## Computed formation energy, maximum atomic spin moment and volume per atom for crystals that contain yttrium

For 10 crystals that contain yttrium, we calculated the formation energy, maximum atomic spin moment and volume per atom. The calculations used PBE+U and were carried out in VASP.

| crystal | structure | formation energy (eV/atom) | max. spin moment of an atom (μB) | volume per atom (Å³) |
|---|---|---|---|---|
| YFe3Ni4O12 | Im-3 | −1.51 | 3.7 | 10.1 |
| NaYCo6O8 | R-3 | −1.60 | 2.6 | 11.4 |
| Gd3YFe4O12 | Pm | −2.85 | 6.8 | 11.8 |
| NaYFe6O8 | R-3 | −1.82 | 3.7 | 12.1 |
| Ca2YFe3O8 | P4/mmm | −2.56 | 4.2 | 12.5 |
| YCoW2O8 | P2 | −2.44 | 2.7 | 12.5 |
| YMn3Pb2O8 | P4/mmm | −2.16 | 4.1 | 12.9 |
| YVS2O8 | Aem2 | −2.31 | 0.0 | 13.1 |
| YVO4 | I4_1/amd | −3.21 | 0.0 | 13.8 |
| GdYV2O8 | I-4m2 | −3.19 | 6.8 | 14.0 |

Crystals with a higher formation energy tend to have a smaller volume per atom. The tendency does not hold for YMn3Pb2O8 and Gd3YFe4O12. Of the two, YMn3Pb2O8 has the higher formation energy, at −2.16 eV/atom compared with −2.85 eV/atom. But its volume per atom of 12.9 Å³ is larger than the 11.8 Å³ of Gd3YFe4O12. The volume per atom spans a range from 10.1 Å³ for YFe3Ni4O12 to 14.0 Å³ for GdYV2O8.